The electron affinity and minimum direct gap reported here for 7 films with (100) faces are calculated values. They were obtained with GPAW, using RPBE+D3. All calculations were performed on structures previously relaxed with PBE.

<table>
<tr><th>crystal</th><th>crystal structure</th><th>film</th><th>electron affinity (eV)</th><th>minimum direct gap (eV)</th></tr>
<tr><td>CsCSN(100)</td><td>–</td><td>8 Å, S at the surface</td><td>1.4</td><td>4.0</td></tr>
<tr><td>Cs2TeC2SN2(100)</td><td>–</td><td>8 Å, Te at the surface</td><td>1.6</td><td>3.5</td></tr>
<tr><td>Ga3InO6(100)</td><td>–</td><td>12 Å, In at the surface</td><td>4.5</td><td>2.1</td></tr>
<tr><td>Ga2O3(100)</td><td>–</td><td>12 Å, Ga at the surface</td><td>4.8</td><td>2.1</td></tr>
<tr><td>Al2GaAs2P(100)</td><td>Imm2</td><td>8.0 Å</td><td>4.0</td><td>1.6</td></tr>
<tr><td>Ga5Sb2As2P(100)</td><td>Imm2</td><td>8.3 Å</td><td>3.7</td><td>1.1</td></tr>
<tr><td>Au4N3F3(100)</td><td>C2</td><td>9.0 Å</td><td>5.1</td><td>0.4</td></tr>
</table>

The minimum direct gaps and electron affinities in the table are broadly anticorrelated: crystals with a larger minimum direct gap mostly show a smaller electron affinity. Counter to this tendency, the electron affinity of Ga2O3(100) (4.8 eV) is larger than that of Ga5Sb2As2P(100) (3.7 eV), even though the minimum direct gap of Ga2O3(100) is larger (2.1 eV vs 1.1 eV). With 4.0 eV, CsCSN(100) has the largest minimum direct gap of all crystals in the table, whereas the minimum direct gap of Au4N3F3(100) is smallest, at 0.4 eV.